# Maximum zone-centre phonon frequency without LO shift and transverse speed of sound of crystals of four elements

VASP calculations at the PBEsol level were carried out for 11 crystals of four elements, and the resulting maximum zone-centre phonon frequency without LO shift and transverse speed of sound are tabulated below. The mean atomic mass given in the table is derived from the formula, not from the calculations.

| crystal | max. phonon at Γ, no LO shift (cm⁻¹) | mean atomic mass (u) | transverse speed of sound (km/s) |
|---|---|---|---|
| Ti4PdPt3Sn4 (P-43m) | 261 | 113.2 | 2.461 |
| Al2InSb2As (Cm) | 337 | 81.2 | 2.445 |
| NbCu3Te2S2 (Cmm2) | 415 | 75.4 | 2.177 |
| BaZnAsF (P4/nmm) | 272 | 74.2 | 1.949 |
| VWSi2Ge2 (P4/mmm) | 388 | 72.7 | 4.188 |
| PtSn3SeS7 (R3m) | 335 | 71.2 | 2.314 |
| GaInAsN (Pmc2_1) | 569 | 68.4 | 2.601 |
| Zn3Cd2Se2S3 (R3m) | 332 | 67.5 | 2.156 |
| BaSr2Hf3O9 (P4/mmm) | 803 | 66.1 | 3.663 |
| CaBiAsO6 (P312) | 644 | 46.7 | 2.898 |
| NaCo2AgO4 (C2/m) | 543 | 39.1 | 2.586 |

Of all entries, the transverse speed of sound is highest for VWSi2Ge2 (4.188 km/s) and lowest for BaZnAsF (1.949 km/s). Crystals with a higher maximum zone-centre phonon frequency without LO shift tend to have a higher transverse speed of sound as well. This tendency is not followed by NbCu3Te2S2 and Ti4PdPt3Sn4. Although NbCu3Te2S2 has the higher maximum zone-centre phonon frequency without LO shift (415 cm⁻¹ against 261 cm⁻¹), its transverse speed of sound is lower (2.177 km/s against 2.461 km/s). When the 3 crystals that contain sulfur are taken separately, their mean transverse speed of sound is 2.216 km/s, against 2.849 km/s for all others.